# Band gap, volume per atom and formation energy for a set of crystals that contain hafnium

The table lists the band gap, volume per atom and formation energy of 13 crystals that contain hafnium, calculated with TPSS in VASP. The formula alone fixes the mean atomic mass, so it is not a result of the calculations.

| crystal | mean atomic mass (u) | band gap (eV) | volume per atom (Å³) | formation energy (eV/atom) |
|---|---|---|---|---|
| Hf3Pt (Pm-3n) | 182.64 | 0.00 | 19.30 | -0.527 |
| Hf3TaC4 (Pm-3m) | 95.56 | 0.00 | 12.09 | -1.049 |
| ZrHfC2 (P4/mmm) | 73.43 | 0.00 | 12.77 | -1.082 |
| HfSe2 (Pca2_1) | 112.14 | 0.86 | 22.84 | -1.217 |
| ZrHf3N2 (Amm2) | 109.12 | 0.00 | 15.54 | -1.316 |
| Hf4CN3 (Pm-3m) | 96.00 | 0.00 | 11.80 | -1.713 |
| Hf2SN2 (P-3m1) | 83.41 | 0.93 | 14.26 | -1.811 |
| ZrHfN2 (P-6m2) | 74.43 | 0.00 | 11.86 | -1.822 |
| Sr2HfGeO6 (Fm-3m) | 52.24 | 4.41 | 12.56 | -2.907 |
| HfSiO4 (Imm2) | 45.10 | 5.13 | 23.86 | -3.114 |
| ZrHfTi6O16 (Pmmm) | 33.87 | 2.01 | 11.16 | -3.142 |
| Y4Hf3SnO14 (R-3m) | 56.08 | 3.61 | 13.04 | -3.395 |
| SrHfO3 (R-3c) | 62.82 | 4.22 | 13.79 | -3.459 |

At -0.527 eV/atom, the formation energy of Hf3Pt is the highest in the table. At -3.459 eV/atom, that of SrHfO3 is the lowest. Crystals with a higher formation energy mostly have a higher mean atomic mass as well. Exceptions exist. For ZrHfC2, the formation energy is -1.082 eV/atom and the mean atomic mass 73.43 u, for Hf4CN3 they are -1.713 eV/atom and 96.00 u, so the formation energy of ZrHfC2 is higher while its mean atomic mass is lower. The mean formation energy is -3.203 eV/atom among the 5 crystals that contain oxygen and -1.317 eV/atom among the rest.